Listed here are 6 crystals of space group R3m together with their net spin moment per atom and mean nearest-neighbour distance. The calculations used PBEsol as implemented in VASP 6.6.1. The column of mean atomic mass is taken from the formulas alone.

| crystal | net moment per atom (μB) | mean nearest-neighbour distance (Å) | mean atomic mass (u) |
|---|---|---|---|
| FeNi2Pd | 1.05 | 2.4876 | 69.91 |
| Co3NiRu | 0.98 | 2.4589 | 67.31 |
| CrAgSeS | 0.75 | 2.4142 | 67.72 |
| CrAgO2 | 0.74 | 2.0166 | 47.97 |
| Co2Pt2SnSb | 0.62 | 2.5848 | 124.75 |
| CoNi2Cu2 | 0.44 | 2.4464 | 60.68 |

As a rule, the entries with a higher mean atomic mass are also those with a larger mean nearest-neighbour distance. Compare CrAgSeS with Co3NiRu. CrAgSeS has the higher mean atomic mass, 67.72 u against 67.31 u, and still its mean nearest-neighbour distance of 2.4142 Å is smaller than the 2.4589 Å of Co3NiRu. At the top of the range in mean nearest-neighbour distance stands Co2Pt2SnSb with 2.5848 Å. At the bottom stands CrAgO2 with 2.0166 Å.